**Computed formation energies for a set of crystals of space group Pm**

The table below collects the calculated formation energies of 16 crystals of space group Pm, obtained with PBEsol in VASP. The mean atomic mass in the table is not a result of the calculations but follows from the formula.

```
crystal,mean atomic mass (u),formation energy (eV/atom)
Ag3AuHg4Te4I4,146,-0.22
ZnHg3Te2Se2,135,-0.22
Hf2NiPt5Si8,101,-0.57
In3AgSbAsSe2,101,-0.23
TaNb3Se6,93,-0.89
SiSn,73,0.16
NiPd3Si3Ge,67,-0.56
Ti4Nb4Si5Ge3,58,-0.48
Cu6MoSnS8,53,-0.38
Ti4Ge3C,53,-0.26
YScIn2N4,52,-0.89
Zr3Ti5Si8,46,-0.89
ZrSi2GeSn2N8,41,-0.54
MgMnCu4Si2S8,40,-0.63
Zr3SiGe2N8,40,-0.93
CdSnH2O4,37,-1.38
```

In general, a higher mean atomic mass goes together with a higher formation energy, though not in every case. For Hf2NiPt5Si8, the mean atomic mass of 101 u exceeds the 53 u of Ti4Ge3C, yet its formation energy is lower, -0.57 eV/atom against -0.26 eV/atom, contrary to the trend. Of the crystals listed, SiSn has the highest formation energy, 0.16 eV/atom, and CdSnH2O4 the lowest, -1.38 eV/atom.